Calculated band gap and volume per atom for crystals of space group P-3m1 that contain cadmium

This table contains 8 crystals of space group P-3m1 that contain cadmium with their band gap and volume per atom, calculated with PBE in the unnamed plane-wave code. Unlike the other columns, mean atomic mass does not come from the calculations but from the formula.

| crystal | band gap (eV) | volume per atom (Å³) | mean atomic mass (u) |
|---|---|---|---|
| Mg5CdTe6 | 0.5 | 27.1 | 83.3 |
| Cd5S | 0.0 | 23.7 | 99.0 |
| Cd | 0.0 | 23.1 | 112.4 |
| Cd2As3 | 0.0 | 23.0 | 89.9 |
| MgCd2Se3 | 0.2 | 22.7 | 81.0 |
| Cd2S3 | 0.0 | 21.3 | 64.2 |
| MgCd2S3 | 0.9 | 19.8 | 57.6 |
| MgCd2O3 | 0.6 | 12.2 | 49.5 |

For MgCd2O3 0.6 eV, MgCd2S3 0.9 eV, MgCd2Se3 0.2 eV, where only one element changes down its group, band gap does not move in one direction throughout. Mean atomic mass and band gap tend to move in opposite directions across the table. Mg5CdTe6 departs from the tendency relative to Cd2S3: mean atomic mass 83.3 u against 64.2 u, band gap 0.5 eV against 0.0 eV. Its band gap is thus larger although its mean atomic mass is higher. Crystals that contain magnesium (4 entries) have a mean band gap of 0.6 eV, the others one of 0.0 eV.